### Calculated volume per atom, band gap and elastic constant C44 for crystals that contain carbon

Volume per atom, band gap and elastic constant C44 were calculated for 13 crystals that contain carbon with rVV10 in the unnamed code and are collected below.

| crystal | volume per atom (Å³) | band gap (eV) | C44 (GPa) |
|---|---|---|---|
| CSO (R3m) | 20.2 | 4.41 | 3 |
| SeCO (R3m) | 22.3 | 3.58 | 3 |
| CS2 (Pa-3) | 25.6 | 2.92 | 4 |
| CS2 (rutile) | 25.8 | 2.59 | 3 |
| Se2C (Pa-3) | 28.9 | 2.14 | 5 |
| Te2C (Pa-3) | 34.8 | 1.04 | 4 |
| CuH12C4N20F2 (P4nc) | 9.1 | 0.94 | 18 |
| CuH12C4N20Cl2 (P4nc) | 10.1 | 0.74 | 9 |
| Ti2Te2C (I4/mmm) | 23.0 | 0.00 | 15 |
| Ti2Se2C (I4/mmm) | 19.8 | 0.00 | 14 |
| Co2CCl2 (P-3m1) | 13.9 | 0.00 | 7 |
| ThC (rock salt) | 19.6 | 0.00 | 78 |
| GePbC2 (P-6m2) | 19.0 | 0.00 | 9 |

In most rows a higher elastic constant C44 goes with a smaller band gap. CuH12C4N20F2 and Co2CCl2 go against the trend. Elastic constant C44: 18 GPa and 7 GPa. Band gap: 0.94 eV and 0.00 eV, so the band gap of CuH12C4N20F2 is larger.